The table lists the ionisation energy, electron affinity and band gap of 17 films with (010) faces that contain sulfur, calculated with PBE in GPAW 26.7.0. All structures were first relaxed with PBEsol, a method other than the one used here.

| crystal | crystal structure | film | ionisation energy (eV) | electron affinity (eV) | band gap (eV) |
|---|---|---|---|---|---|
| ZrTiS4(010) | P2_1/m | 5.5 Å | 6.118 | 5.6 | 0.5 |
| PdSeS(010) | P2_1/c | 5.7 Å | 5.161 | 4.6 | 0.5 |
| ZnCd2SeS2(010) | Imm2 | 12.2 Å | 5.748 | 4.2 | 1.5 |
| ZnSiS3(010) | Cc | 22.2 Å | 5.818 | 4.1 | 1.7 |
| Al2GaInS6(010) | Cm | 5.5 Å | 5.838 | 4.0 | 1.8 |
| SnS(010) | Pnma | 8.0 Å | 5.093 | 4.0 | 1.1 |
| Bi3SbTe3S3(010) | Cm | 6.3 Å | 4.767 | 3.9 | 0.9 |
| MgCd3Se2S2(010) | Cm | 6.3 Å | 5.839 | 3.9 | 2.0 |
| NaBiS2(010) | Fdd2 | 8.7 Å | 4.743 | 3.8 | 0.9 |
| Si2CSO(010) | Cc | 12.3 Å | 5.835 | 3.8 | 2.0 |
| Hg2SeS(010) | Cm | 4.3 Å | 5.418 | 3.8 | 1.6 |
| Zn5SeS4(010) | Cm | 7.7 Å | 5.998 | 3.5 | 2.5 |
| Sn2S3(010) | Pnma | 3.8 Å | 5.664 | 3.5 | 2.2 |
| Mg2Zn2Te3S(010) | Cm | 8.5 Å | 5.641 | 3.3 | 2.3 |
| ZrS2(010) | P2_1/c | 9.5 Å | 4.117 | 3.3 | 0.8 |
| ZnPbS2(010) | Cm | 3.7 Å | 5.402 | 2.8 | 2.6 |
| Na2Zn2S3(010) | P2_1/c | 7.1 Å | 4.815 | 2.4 | 2.4 |

Crystals with a larger electron affinity tend to have a smaller band gap. A departure from this pattern appears for Al2GaInS6(010) and ZrS2(010). The electron affinity is larger for Al2GaInS6(010) (4.0 eV) than for ZrS2(010) (3.3 eV), yet the band gap is larger for Al2GaInS6(010) (1.8 eV) than for ZrS2(010) (0.8 eV).